**Table of Fermi velocity, maximum atomic spin moment and degree of spin polarisation near the Fermi level for crystals of space group R-3m**

PBE calculations in FLEUR give the Fermi velocity, maximum atomic spin moment and degree of spin polarisation near the Fermi level of the 14 crystals of space group R-3m listed here. The formula alone fixes the mean atomic mass, so it is not a result of the calculations.

<table>
<tr><th>crystal</th><th>mean Fermi velocity (×10⁵ m/s)</th><th>mean atomic mass (u)</th><th>max. spin moment of an atom (μB)</th><th>degree of spin polarisation (%)</th></tr>
<tr><td>NaVSe2</td><td>0.87</td><td>58</td><td>1.90</td><td>100.0</td></tr>
<tr><td>Ni3Ru</td><td>2.36</td><td>69</td><td>0.56</td><td>35.6</td></tr>
<tr><td>Ni3Cu</td><td>2.45</td><td>60</td><td>0.68</td><td>72.0</td></tr>
<tr><td>Fe3Co</td><td>2.58</td><td>57</td><td>1.69</td><td>14.2</td></tr>
<tr><td>CrCo3</td><td>2.59</td><td>57</td><td>1.65</td><td>26.6</td></tr>
<tr><td>FeNi3</td><td>2.67</td><td>58</td><td>2.58</td><td>70.3</td></tr>
<tr><td>Co3Ir</td><td>2.88</td><td>92</td><td>1.83</td><td>39.9</td></tr>
<tr><td>FeCo</td><td>2.88</td><td>57</td><td>2.56</td><td>65.4</td></tr>
<tr><td>CrPd3</td><td>3.16</td><td>93</td><td>0.93</td><td>23.2</td></tr>
<tr><td>NiPt</td><td>3.28</td><td>127</td><td>0.81</td><td>66.5</td></tr>
<tr><td>AgIr</td><td>3.42</td><td>150</td><td>0.37</td><td>12.5</td></tr>
<tr><td>FeAg</td><td>3.83</td><td>82</td><td>2.91</td><td>68.0</td></tr>
<tr><td>MnMo</td><td>3.92</td><td>75</td><td>1.84</td><td>5.4</td></tr>
<tr><td>CoAg3</td><td>4.44</td><td>96</td><td>1.88</td><td>59.5</td></tr>
</table>

- Mean atomic mass and Fermi velocity tend to rise together, with a higher mean atomic mass mostly paired with a higher Fermi velocity.
- Exceptions exist. For Ni3Ru, the mean atomic mass is 69 u and the Fermi velocity 2.36 ×10⁵ m/s, for FeCo they are 57 u and 2.88 ×10⁵ m/s, so the mean atomic mass of Ni3Ru is higher while its Fermi velocity is lower.
- CoAg3 has the highest Fermi velocity, 4.44 ×10⁵ m/s, and NaVSe2 the lowest, 0.87 ×10⁵ m/s.